Band gap and ionisation energy for sheets that contain chlorine

Calculated values of band gap and ionisation energy are reported here for 9 sheets that contain chlorine. They were obtained with GPAW at the LDA level. All calculations used structures that had been relaxed beforehand with PBE+D3(BJ).

```
crystal                             form  band gap (eV)  ionisation energy (eV)
TiNiCl6                     single layer          1.037                    6.99
ZrTiN2Cl2                   single layer          1.132                    7.08
InAgCl4                         2 layers          1.722                    6.81
BiClO                       single layer          2.548                    7.45
AlAgCl4                         2 layers          2.804                    6.61
CdCl2      parallel, Cl over a deeper Cl          3.445                    8.13
MgZnCl4                         2 layers          4.227                    8.06
YCl3                            2 layers          4.523                    8.38
MgCl2                           3 layers          5.450                    8.27
```

As a rule, though not in every case, the ionisation energy is higher for crystals whose band gap is larger. A comparison of AlAgCl4 and ZrTiN2Cl2 runs against this tendency. AlAgCl4 has the larger band gap of the two (2.804 eV against 1.132 eV), while its ionisation energy (6.61 eV) is lower than that of ZrTiN2Cl2 (7.08 eV). YCl3 shows the highest ionisation energy of all entries, 8.38 eV. At the other end of the range lies AlAgCl4, with 6.61 eV.